The values of ionisation energy, band gap and electron affinity shown here for 18 films that contain oxygen come from PBE calculations carried out in the unnamed plane-wave code.

| crystal | crystal structure | film | ionisation energy (eV) | band gap (eV) | electron affinity (eV) |
|---|---|---|---|---|---|
| HfO2(100) | P4_2/nmc | 5.4 Å | 4.9 | 2.61 | 2.2 |
| ZrO2(010) | P2_1/c | 13.1 Å | 3.6 | 1.97 | 1.7 |
| ZnO(10-10) | wurtzite | 8.5 Å | 5.8 | 1.04 | 4.7 |
| Sr2TiSnO6(100) | I4/m | 5.6 Å | 5.4 | 2.94 | 2.5 |
| HfTiO4(100) | C2/m | 18.3 Å | 5.7 | 2.25 | 3.5 |
| SiGeO4(010) | P2_1/c | 8.7 Å | 8.4 | 2.80 | 5.6 |
| GeO2(001) | C2/m | 6.4 Å | 7.5 | 1.78 | 5.8 |
| SrCaTi2O6(100) | I-42m | 5.5 Å | 5.6 | 3.18 | 2.4 |
| Sc2TaNbO8(010) | Cmmm | 6.9 Å | 7.0 | 3.03 | 4.0 |
| HfGeO4(100) | Cmmm | 13.2 Å | 7.8 | 1.10 | 6.7 |
| MgCd2O3(11-20) | P3m1 | 7.0 Å | 5.6 | 1.10 | 4.5 |
| SnO2(0001) | P3_121 | 10.6 Å | 7.5 | 1.78 | 5.7 |
| KBrO3(11-20) | R3m | 18.1 Å | 6.4 | 4.12 | 2.3 |
| Ba2ZnMoO6(110) | Fm-3m | 11.6 Å | 5.4 | 1.97 | 3.5 |
| InCuO2(11-20) | P6_3/mmc | 8.4 Å | 4.6 | 0.20 | 4.4 |
| KLaHf2O6(100) | Imm2 | 5.9 Å | 5.3 | 3.39 | 1.9 |
| TiO2(010) | Pbca | 4.6 Å | 8.1 | 3.36 | 4.7 |
| SiO2(10-10) | P3_121 | 11.6 Å | 7.4 | 2.39 | 5.0 |

The electron affinity ranges from 1.7 eV for ZrO2(010) up to 6.7 eV for HfGeO4(100). The electron affinity and the ionisation energy go roughly together in this table, in that a larger electron affinity usually comes with a higher ionisation energy. This does not hold for InCuO2(11-20) and KBrO3(11-20). The electron affinity of InCuO2(11-20) is larger (4.4 eV against 2.3 eV), but its ionisation energy of 4.6 eV is lower than the 6.4 eV of KBrO3(11-20). Of the crystals in the table, 3 contain germanium. Their mean electron affinity is 6.0 eV, while that of the others is 3.5 eV.